# Calculated values of band gaps for crystals of space group Cmcm

We calculated the band gaps of 10 crystals of space group Cmcm with HSEsol in the unnamed code. The table reports the results. The calculations start from structures relaxed with another method, PBE. The formula alone fixes the mean atomic mass listed in the table.

| crystal | band gap (eV) | mean atomic mass (u) |
|---|---|---|
| CsCu2Cl3 | 3.6 | 61.06 |
| TlPbI3 | 2.8 | 158.46 |
| CsCu2I3 | 3.3 | 106.78 |
| AsPO4 | 2.3 | 28.32 |
| NbPO4 | 0.0 | 31.31 |
| NaHO | 4.4 | 13.33 |
| BaCaZnN2 | 1.5 | 54.16 |
| LiTaO3 | 5.2 | 47.18 |
| CsCu2Br3 | 3.2 | 83.29 |
| Li2AgF5 | 2.2 | 27.09 |

At 5.2 eV, the band gap of LiTaO3 is the largest in the table. At the other end stands NbPO4, with 0.0 eV. In these data, the band gap and the mean atomic mass appear unrelated. Down the group, the band gap follows no single direction: CsCu2Cl3 3.6 eV, CsCu2Br3 3.2 eV, CsCu2I3 3.3 eV.